For 10 films with (001) faces, mean nearest-neighbour distance and surface energy were computed with MACE 0.3.16 at the MACE-MPA-0 level and are collected below.

```
crystal        crystal structure    film  mean nearest-neighbour distance (Å)  surface energy (J/m²)
Tc(001)                      fcc   7.7 Å                                 2.61                  2.583
HfC(001)               rock salt  11.6 Å                                 2.29                  2.011
Pt(001)                      fcc   6.0 Å                                 2.77                  1.941
AlInO3(001)                 C2/m  17.6 Å                                 1.85                  1.384
Ti2O3(001)                  Pnma  16.4 Å                                 2.00                  1.377
HfO2(001)                 P2_1/c  10.6 Å                                 2.00                  1.188
AlAu(001)                   Pnma   9.4 Å                                 2.59                  0.996
Nb2Cu3O8(001)                P-1  11.5 Å                                 1.90                  0.699
CuAuSn2(001)                Pnnm   8.8 Å                                 2.70                  0.622
AgCl(001)              rock salt   8.2 Å                                 2.79                  0.153
```

- In this set, mean nearest-neighbour distance and surface energy appear unrelated.
- For Tc(001) and AlAu(001), the mean nearest-neighbour distances almost coincide at 2.61 Å and 2.59 Å, while the surface energies are 2.583 J/m² and 0.996 J/m².
- Mean nearest-neighbour distances range from 1.85 Å for AlInO3(001) to 2.79 Å for AgCl(001).